# Results for crystals that contain gallium: degree of spin polarisation near the Fermi level and density of states near the Fermi level

For 8 crystals that contain gallium, the table gives the degree of spin polarisation near the Fermi level and density of states near the Fermi level. These are calculated values, obtained with r2SCAN in VASP.

| crystal | structure | degree of spin polarisation (%) | DOS within 0.2 eV of the Fermi level (states/eV per atom) |
|---|---|---|---|
| Ga4CoIr3 | Im-3m | 34.05 | 0.3 |
| ZrGaCo2 | Heusler | 77.97 | 0.4 |
| GaFeCo2 | Heusler | 4.72 | 0.4 |
| MnGa2 | P4/mmm | 13.01 | 0.4 |
| MnGa2Pt4Re | R-3m | 0.71 | 0.5 |
| Ga2CuPt4Re | R-3m | 1.76 | 0.5 |
| GaFe6Si | R-3m | 52.54 | 0.8 |
| SmGa3Au | I-4m2 | 64.72 | 0.9 |

Knowing the density of states near the Fermi level of a crystal here tells you little about its degree of spin polarisation near the Fermi level. Averaged over the 3 crystals that contain cobalt, the density of states near the Fermi level is 0.4 states/eV per atom. For the rest of the table it is 0.6 states/eV per atom.